Results for sheets that contain bismuth: band gap and effective hole mass

The table below lists the band gap and effective hole mass of 15 sheets that contain bismuth, all calculated with PBEsol in GPAW 26.7.0.

| crystal | band gap (eV) | hole mass (mₑ) |
|---|---|---|
| CdBiClO2 | 3.180 | 3.855 |
| Ta2BiPS4O4 | 2.263 | 2.571 |
| ScTa2BiS4O4 | 1.812 | 0.490 |
| YTa2BiS4O4 | 1.732 | 0.396 |
| SrBiO2F | 1.377 | 0.424 |
| CdBiS2Cl | 1.248 | 0.431 |
| ScGeBiS4 | 1.146 | 0.446 |
| Sc3BiTe3Se3 | 0.929 | 0.349 |
| CdBiSe2Cl | 0.760 | 0.381 |
| HgBiSe2S | 0.690 | 1.885 |
| SrBiSe2F | 0.689 | 0.102 |
| BiSbAs2Te3Se3 | 0.619 | 0.357 |
| AgBiSb2Se6 | 0.503 | 0.183 |
| ZnBiSbTe4 | 0.351 | 0.363 |
| MnBiSbTe4 | 0.321 | 0.304 |

At the top of the range for band gap stood CdBiClO2 with 3.180 eV, and at the bottom stood MnBiSbTe4 with 0.321 eV. In most cases, a crystal with a larger band gap also showed a larger effective hole mass. One case ran the other way: YTa2BiS4O4, with the larger band gap (1.732 eV against 0.690 eV for HgBiSe2S), had an effective hole mass of 0.396 mₑ, smaller than the 1.885 mₑ of HgBiSe2S. Mean band gap: 2.073 eV for the 5 crystals that contain oxygen, 0.726 eV for the others. The band gap of HgBiSe2S (0.690 eV) was close to that of SrBiSe2F (0.689 eV). Their effective hole mass still differed clearly, at 1.885 mₑ against 0.102 mₑ.